We calculated surface energy and mean nearest-neighbour distance for 7 films with (100) faces. The method was PET-OMat-S and the program was UPET 0.3.1. The results are collected in the table below.

| crystal | crystal structure | film | surface energy (J/m²) | mean nearest-neighbour distance (Å) |
|---|---|---|---|---|
| Sc2GeTe4(100) | I-4m2 | 11.6 Å | 0.2 | 2.8111 |
| Al3Ga2Sb5(100) | Imm2 | 8.7 Å | 0.5 | 2.6830 |
| MoGe2(100) | Pnma | 12.6 Å | 1.4 | 2.6045 |
| ZrFePdSi2(100) | I-4m2 | 3.9 Å | 1.8 | 2.3328 |
| Mn2AlB2(100) | Cmmm | 8.6 Å | 3.0 | 2.0020 |
| La3Ni2B2N3(100) | I4/mmm | 5.6 Å | 1.4 | 1.9605 |
| LuNi2B2C(100) | I4/mmm | 6.8 Å | 2.1 | 1.8181 |

Of all the crystals here, Mn2AlB2(100) has the highest surface energy, with 3.0 J/m². The lowest surface energy is found for Sc2GeTe4(100), with 0.2 J/m². The mean nearest-neighbour distance and the surface energy tend to move in opposite directions. A crystal with a larger mean nearest-neighbour distance usually has a lower surface energy. Not every pair fits. Compare ZrFePdSi2(100) (mean nearest-neighbour distance 2.3328 Å, surface energy 1.8 J/m²) with La3Ni2B2N3(100) (mean nearest-neighbour distance 1.9605 Å, surface energy 1.4 J/m²). The mean nearest-neighbour distance is larger for ZrFePdSi2(100), and yet the surface energy is higher.